### Calculated net spin moment per atom, lattice parameter a and density: crystals with the half-Heusler structure

The table lists net spin moment per atom, lattice parameter a and density for 15 crystals with the half-Heusler structure, calculated with r2SCAN in VASP. Mean atomic mass is fixed by the formula and is not a calculated quantity.

| crystal | net moment per atom (μB) | a (Å) | mean atomic mass (u) | density (g/cm³) |
|---|---|---|---|---|
| GdNiBi | 2.33 | 6.4957 | 141.6 | 10.3 |
| DyNiSb | 1.65 | 6.3315 | 114.3 | 9.0 |
| MnAuSb | 1.62 | 6.4224 | 124.6 | 9.4 |
| MnPdSb | 1.41 | 6.2088 | 94.4 | 7.9 |
| MnPtSb | 1.38 | 6.2104 | 123.9 | 10.3 |
| MnNiSb | 1.35 | 5.8917 | 78.5 | 7.6 |
| MnPtSn | 1.31 | 6.2088 | 122.9 | 10.2 |
| MnPtSi | 1.16 | 5.8274 | 92.7 | 9.3 |
| AlCoNi | 0.67 | 5.4640 | 48.2 | 5.9 |
| NiMoSi | 0.63 | 5.5768 | 60.9 | 7.0 |
| TmNiSb | 0.62 | 6.2993 | 116.5 | 9.3 |
| AlCoAg | 0.61 | 5.9279 | 64.6 | 6.2 |
| VNiSi | 0.33 | 5.4475 | 45.9 | 5.7 |
| HfCoSi | 0.33 | 5.7462 | 88.5 | 9.3 |
| CoMoSi | 0.30 | 5.5167 | 61.0 | 7.2 |

Net spin moment per atom ranges from 0.30 μB for CoMoSi to 2.33 μB for GdNiBi. The table shows a tendency toward a larger net spin moment per atom in crystals with a larger lattice parameter a. One exception: TmNiSb, with lattice parameter a 6.2993 Å, has a net spin moment per atom of 0.62 μB, while MnNiSb, with lattice parameter a 5.8917 Å, has 1.35 μB. So TmNiSb has the larger lattice parameter a but its net spin moment per atom is smaller. The series MnNiSb 1.35 μB, MnPdSb 1.41 μB, MnPtSb 1.38 μB replaces one element by the next below it in its group. The net spin moment per atom rises at some steps and falls at others.